The table lists mean nearest-neighbour distance and density of states near the Fermi level for 6 films that contain niobium. All values were calculated with PBE in CP2K 2026.2.

\begin{tabular}{lrrrr}
\hline
crystal & crystal structure & film & mean nearest-neighbour distance (Å) & DOS within 0.2 eV of the Fermi level (states/eV per atom) \\
\hline
NbPt2(110) & Immm & 9.1 Å & 2.70 & 0.8 \\
TaNbC2(11-20) & P-6m2 & 6.1 Å & 2.11 & 0.4 \\
Nb2WMo2(100) & – & 13 Å, W at the surface & 2.66 & 0.8 \\
NbC(110) & zinc blende & 8.6 Å & 2.04 & 0.4 \\
Hf3Nb2C5(001) & – & 12 Å, Nb at the surface & 2.19 & 0.2 \\
TaNb2W3(100) & – & 10 Å, Ta at the surface & 2.71 & 1.2 \\
\hline
\end{tabular}

The density of states near the Fermi level ranges from 0.2 states/eV per atom for Hf3Nb2C5(001) to 1.2 states/eV per atom for TaNb2W3(100). On the whole, the density of states near the Fermi level follows the mean nearest-neighbour distance upward.

One exception involves Hf3Nb2C5(001) and NbC(110). Of the two, Hf3Nb2C5(001) has the larger mean nearest-neighbour distance, 2.19 Å to 2.04 Å. Its density of states near the Fermi level, at 0.2 states/eV per atom, is lower than the 0.4 states/eV per atom of NbC(110). The 3 crystals that contain carbon have a mean density of states near the Fermi level of 0.3 states/eV per atom. The others average 0.9 states/eV per atom.